Calculated formation energy, mean nearest-neighbour distance and density for crystals of space group Cmc2_1

The table gives calculated values of the formation energy, mean nearest-neighbour distance and density for 7 crystals of space group Cmc2_1. The calculations were done in MACE with MACE-MPA-0+D3(BJ).

```json
[
  {"crystal": "Zn2CdO3", "formation energy (eV/atom)": -1.4356, "mean nearest-neighbour distance (Å)": 2.02, "density (g/cm³)": 6.00},
  {"crystal": "Ga3AsN2", "formation energy (eV/atom)": -0.2933, "mean nearest-neighbour distance (Å)": 2.05, "density (g/cm³)": 5.99},
  {"crystal": "Zn2CdTe3", "formation energy (eV/atom)": -0.3733, "mean nearest-neighbour distance (Å)": 2.68, "density (g/cm³)": 5.65},
  {"crystal": "In3SbAs2", "formation energy (eV/atom)": -0.1358, "mean nearest-neighbour distance (Å)": 2.68, "density (g/cm³)": 5.58},
  {"crystal": "Zn2CdSe3", "formation energy (eV/atom)": -0.6492, "mean nearest-neighbour distance (Å)": 2.49, "density (g/cm³)": 5.38},
  {"crystal": "Zn2CdS3", "formation energy (eV/atom)": -0.8047, "mean nearest-neighbour distance (Å)": 2.37, "density (g/cm³)": 4.42},
  {"crystal": "Al2BN3", "formation energy (eV/atom)": -1.3065, "mean nearest-neighbour distance (Å)": 1.68, "density (g/cm³)": 3.43}
]
```

The highest density is found for Zn2CdO3 and the lowest for Al2BN3, with values of 6.00 g/cm³ and 3.43 g/cm³. In this table, there is no clear relation between the formation energy and the density.